The band gap, mean nearest-neighbour distance and density of 8 crystals of three elements appear in the table that follows. They come from calculations with PBE0-1/3, carried out in the unnamed code.

```
crystal,structure,band gap (eV),mean nearest-neighbour distance (Å),density (g/cm³)
Lu2Si2O7,C2/m,8.1,1.7272,6.2
InCuSe2,I-42d,2.1,2.4899,5.7
In5Sb3P2,R3m,0.9,2.6542,5.4
Ga5Sb3P2,R3m,1.2,2.4716,5.1
Mg2NiO3,Immm,7.2,2.0845,4.7
CuInS2,I-42d,2.7,2.3779,4.7
Cu2SiS3,Cmc2_1,3.9,2.1697,3.9
Al5Sb3P2,R3m,2.2,2.4829,3.7
```

Crystals with a larger mean nearest-neighbour distance tend, on the whole, to have a smaller band gap. This does not hold for every pair. Although the mean nearest-neighbour distance of InCuSe2 (2.4899 Å) is larger than that of Ga5Sb3P2 (2.4716 Å), the band gap of InCuSe2 is larger: 2.1 eV against 1.2 eV. In Al5Sb3P2 2.4829 Å, Ga5Sb3P2 2.4716 Å, In5Sb3P2 2.6542 Å the mean nearest-neighbour distance does not move in one direction all the way down the group. Looking down the mean nearest-neighbour distance column, the values run from 1.7272 Å for Lu2Si2O7 up to 2.6542 Å for In5Sb3P2.